For 7 crystals of space group P-43m we ran RPBE calculations in VASP. The table shows the resulting lattice parameter a and band gap. We list the mean atomic mass for reference. It is obtained from the formula alone.

\begin{tabular}{lrrr}
\hline
crystal & a (Å) & band gap (eV) & mean atomic mass (u) \\
\hline
Ga3InAs4 & 5.9264 & 0.000 & 77.96 \\
Zn3Sb2P4 & 6.0791 & 0.000 & 62.62 \\
Si3Sn5 & 6.2762 & 0.000 & 84.73 \\
Ga3AlAs4 & 5.7981 & 0.458 & 66.98 \\
Ga3BAs4 & 5.5661 & 0.484 & 64.96 \\
Al4AsP3 & 5.5953 & 1.420 & 34.47 \\
Mg3CdO4 & 4.7841 & 2.042 & 31.17 \\
\hline
\end{tabular}

Crystals with a larger band gap tend to have a smaller lattice parameter a, though not in every case. Not every pair follows this. For Al4AsP3 the band gap is 1.420 eV and the lattice parameter a is 5.5953 Å. For Ga3BAs4 they are 0.484 eV and 5.5661 Å. So the larger band gap here comes with the larger lattice parameter a.